**Table of change in volume per atom, substitution energy and distance to the site's neighbours for point defects in crystals that contain yttrium**

We calculated change in volume per atom, substitution energy and distance to the site's neighbours for 11 point defects in crystals that contain yttrium. The method was PET-OMAD-S. The program was UPET. The results are listed below.

| crystal | crystal structure | defect | change in volume (%) | substitution energy (eV) | mean distance to neighbours (Å) |
|---|---|---|---|---|---|
| YScInN3 | P3m1 | Sr-doped, cell of 24 atoms | 1.75 | 3.27 | 2.4752 |
| Y2CoAgBi2 | R3m | Hf-doped, cell of 24 atoms | −1.00 | 1.44 | 2.3460 |
| YSi2 | P6/mmm | Hf-doped, cell of 36 atoms | −1.41 | 1.31 | 2.9829 |
| Y4As2S3 | P-6m2 | Sr-doped, cell of 27 atoms | 1.61 | 0.85 | 2.8005 |
| YB4 | P4/mbm | Sc-doped, cell of 40 atoms | −0.83 | 0.81 | 2.7805 |
| YSb | rock salt | Sr-doped, cell of 32 atoms | 1.39 | 0.78 | 3.1522 |
| Cs2YAgCl6 | Fm-3m | Zn-doped, cell of 40 atoms | −2.21 | 0.07 | 2.5251 |
| YTaC2 | R-3m | Hf-doped, cell of 28 atoms | 1.05 | 0.01 | 2.2997 |
| LaYAl2O6 | Imm2 | Sr-doped, cell of 40 atoms | −0.58 | −0.30 | 2.6778 |
| Y2CoAgSb2 | R3m | Au-doped, cell of 24 atoms | 0.10 | −0.73 | 2.8764 |
| Y2ScInN4 | C2/m | Mg-doped, cell of 32 atoms | −0.58 | −1.36 | 2.3573 |

The distance to the site's neighbours ranges from 2.2997 Å for Hf-doped YTaC2 to 3.1522 Å for Sr-doped YSb. The distances to the site's neighbours and the changes in volume per atom in this table are not clearly related. Sr-doped Y4As2S3 and Sc-doped YB4 are close in distance to the site's neighbours (2.8005 Å and 2.7805 Å). They are far apart in change in volume per atom (1.61 % and −0.83 %). Only neutral defects are included. The reservoir for exchanged atoms is the pure elements.